## Calculated ionisation energy, electron affinity and minimum direct gap of films that contain gallium

The following values of ionisation energy, electron affinity and minimum direct gap were computed for 9 films that contain gallium. All calculations were performed with HSE06@PBE in GPAW 26.7.0. Before the values were computed, the structures were relaxed with PBE.

```
crystal	crystal structure	film	ionisation energy (eV)	electron affinity (eV)	minimum direct gap (eV)
GaBAs2(11-20)	R3m	14.9 Å	4.875	4.1	1.12
GaInN2(010)	Pmc2_1	17.7 Å	5.875	4.6	1.28
Ga6As5P(010)	Cm	18.2 Å	5.277	3.8	1.46
Al4GaP5(100)	I-4	8.7 Å	5.978	4.7	1.63
GaBPN(11-20)	R3m	9.6 Å	5.595	3.8	1.77
AlGa5P6(010)	Cm	17.5 Å	5.815	4.0	2.21
Ga3AsP2(11-20)	P3m1	7.9 Å	5.649	3.8	2.28
Ga2S3(010)	Cc	13.1 Å	6.861	4.1	2.73
Al4GaAsP4(010)	Cm	3.9 Å	6.324	3.4	3.00
```

A tendency can be seen in the table: where the minimum direct gap is larger, the ionisation energy is usually higher too. An exception to this is found in GaBPN(11-20) and GaInN2(010). The minimum direct gap of GaBPN(11-20) is larger (1.77 eV against 1.28 eV), yet its ionisation energy is lower, at 5.595 eV compared with 5.875 eV. The minimum direct gap ranges from 1.12 eV for GaBAs2(11-20) to 3.00 eV for Al4GaAsP4(010).